Calculated mean nearest-neighbour distance, minimum direct gap, ionisation energy and electron affinity for films that contain aluminium

The table below lists mean nearest-neighbour distance, minimum direct gap, ionisation energy and electron affinity for 12 films that contain aluminium. These are calculated values, obtained with PBEsol using Quantum ESPRESSO 7.5.

\begin{tabular}{lrrrrrr}
\hline
crystal & crystal structure & film & mean nearest-neighbour distance (Å) & minimum direct gap (eV) & ionisation energy (eV) & electron affinity (eV) \\
\hline
AlBN2(11-20) & P3m1 & 8.6 Å & 1.5926 & 2.706 & 5.194 & 2.49 \\
AlN(110) & – & 11 Å, Al at the surface & 1.8560 & 2.657 & 5.629 & 3.06 \\
AlGa3O6(100) & – & 12 Å, Al at the surface & 1.8578 & 2.567 & 6.779 & 4.21 \\
Al4N3F3(100) & C2 & 16.2 Å & 1.8610 & 1.745 & 4.832 & 3.15 \\
Al5Ga2N7(110) & – & 11 Å, Ga at the surface & 1.8709 & 2.503 & 6.018 & 3.58 \\
ScAlN2(11-20) & P3m1 & 5.0 Å & 1.8903 & 1.820 & 4.346 & 2.59 \\
Al2CO(11-20) & P-6m2 & 3.5 Å & 1.9011 & 2.497 & 5.536 & 3.35 \\
CaLaAlO4(100) & I4mm & 7.4 Å & 2.0407 & 3.172 & 4.619 & 1.49 \\
Sc3Al2N5(001) & Immm & 15.2 Å & 2.0696 & 0.581 & 3.110 & 2.53 \\
Sc3AlInN5(010) & Cm & 4.5 Å & 2.1046 & 1.786 & 4.082 & 2.30 \\
Al3Ga2P4N(010) & Cm & 5.6 Å & 2.1498 & 0.731 & 5.536 & 4.91 \\
Al2In2BAs5(010) & Cm & 7.9 Å & 2.3285 & 0.841 & 5.168 & 4.33 \\
\hline
\end{tabular}

- CaLaAlO4(100) has the largest minimum direct gap, at 3.172 eV, while Sc3Al2N5(001) has the smallest, at 0.581 eV.
- If you compare mean nearest-neighbour distances and minimum direct gaps, the crystals with the larger mean nearest-neighbour distances mostly have the smaller minimum direct gaps.
- An example that does not fit is CaLaAlO4(100) against Al4N3F3(100): 2.0407 Å against 1.8610 Å in mean nearest-neighbour distance, but 3.172 eV against 1.745 eV in minimum direct gap, so the minimum direct gap of CaLaAlO4(100) is larger.
- The 3 crystals that contain oxygen have a mean minimum direct gap of 2.745 eV, while the rest average 1.708 eV.
- The mean nearest-neighbour distance is almost identical for CaLaAlO4(100) (2.0407 Å) and Sc3Al2N5(001) (2.0696 Å), while the minimum direct gap is quite different: 3.172 eV against 0.581 eV.